### Calculated heat capacity at 300 K, shear modulus and longitudinal speed of sound for crystals of two elements

The heat capacity at 300 K, shear modulus and longitudinal speed of sound in this table come from PBEsol calculations in VASP 6.6.1 and cover 12 crystals of two elements.

| crystal | structure | isobaric heat capacity at 300 K (J/(K·mol of atoms)) | shear modulus (GPa) | longitudinal speed of sound (km/s) |
|---|---|---|---|---|
| BN | wurtzite | 8 | 390 | 16.1 |
| BeCl2 | P3_121 | 21 | 14 | 4.4 |
| WSi2 | I4/mmm | 22 | 200 | 7.1 |
| CaF2 | Pnma | 22 | 33 | 5.9 |
| TaAl3 | P4/mmm | 23 | 44 | 5.1 |
| TiPd3 | Cu3Au type | 24 | 100 | 5.7 |
| PtGe | Pnma | 25 | 62 | 4.3 |
| TaAs2 | I4/mmm | 25 | 92 | 5.0 |
| In2Ru | Fddd | 25 | 54 | 4.5 |
| CuI | wurtzite | 25 | 17 | 3.4 |
| In2Sn | antifluorite | 25 | 8 | 2.8 |
| CuSn | NiAs type | 25 | 39 | 4.2 |

- The highest longitudinal speed of sound in the table belongs to BN (16.1 km/s), the lowest to In2Sn (2.8 km/s).
- On the whole, heat capacity at 300 K falls as longitudinal speed of sound rises in this table, with some exceptions.
- TiPd3 does not fit the trend. Compared with BeCl2, its longitudinal speed of sound is higher (5.7 km/s against 4.4 km/s), while its heat capacity at 300 K is higher (24 J/(K·mol of atoms) against 21 J/(K·mol of atoms)).